## Gap between filled and empty levels and maximum atomic spin moment of scandium vacancies

The table lists the gap between filled and empty levels and maximum atomic spin moment of 7 scandium vacancies, all calculated with r2SCAN in the unnamed code. All structures had been relaxed with PBE before the properties were calculated with a different method.

| crystal | crystal structure | defect | gap between filled and empty levels (eV) | max. spin moment of an atom (μB) |
|---|---|---|---|---|
| LaSc3N4 | Cmmm | Sc vacancy (site 2 of 2), cell of 31 atoms | 0.00 | 0.33 |
| ScAgO2 | P6_3/mmc | Sc vacancy, cell of 31 atoms | 0.00 | 0.36 |
| LaSc2GaO6 | R3 | Sc vacancy (site 2 of 2), cell of 39 atoms | 0.00 | 0.37 |
| Sc2P3H3O9 | P6_3/m | Sc vacancy, cell of 33 atoms | 0.45 | 0.45 |
| Sc2ZnGeO6 | R3 | Sc vacancy (site 2 of 2), cell of 39 atoms | 0.74 | 0.63 |
| ScIn2N3 | Cmc2_1 | Sc vacancy, cell of 23 atoms | 0.26 | 0.63 |
| Sc2O3 | C2/m | Sc vacancy (site 1 of 3), cell of 29 atoms | 0.45 | 0.73 |

The gap between filled and empty levels and the maximum atomic spin moment largely go together: a larger gap between filled and empty levels usually comes with a larger maximum atomic spin moment. Not every pair fits, however. Compared with the Sc vacancy in ScIn2N3, the Sc vacancy in Sc2P3H3O9 has the larger gap between filled and empty levels, 0.45 eV against 0.26 eV, and still its maximum atomic spin moment of 0.45 μB is smaller than the 0.63 μB of the Sc vacancy in ScIn2N3. At 0.73 μB, the maximum atomic spin moment of the Sc vacancy in Sc2O3 is the largest in the table. At the other end stands the Sc vacancy in LaSc3N4, whose maximum atomic spin moment of 0.33 μB is the smallest.